# Crystals that contain phosphorus: bulk modulus, shear modulus and density

This section collects bulk modulus, shear modulus and density for 7 crystals that contain phosphorus. The values are results of PBE calculations carried out with VASP.

| crystal | bulk modulus (GPa) | shear modulus (GPa) | density (g/cm³) |
|---|---|---|---|
| HgSiPN (P3m1) | 87 | 42 | 6.401 |
| Y4PS3 (Pm-3m) | 93 | 55 | 4.661 |
| GaP (Pa-3) | 72 | 54 | 4.359 |
| Al2GaInAsP3 (Pmm2) | 71 | 41 | 3.699 |
| Sc2PBr2Cl (Pmmm) | 56 | 33 | 3.514 |
| Ca3PF3 (Pm-3m) | 48 | 34 | 2.320 |
| Na3P (P6_3/mmc) | 25 | 15 | 1.761 |

The density ranges from 1.761 g/cm³ for Na3P to 6.401 g/cm³ for HgSiPN. The bulk modulus and the density tend to rise together: a higher bulk modulus usually comes with a higher density. Against this trend, Y4PS3 has a higher bulk modulus than HgSiPN (93 GPa versus 87 GPa), and still the density of Y4PS3 is lower: 4.661 g/cm³ against 6.401 g/cm³.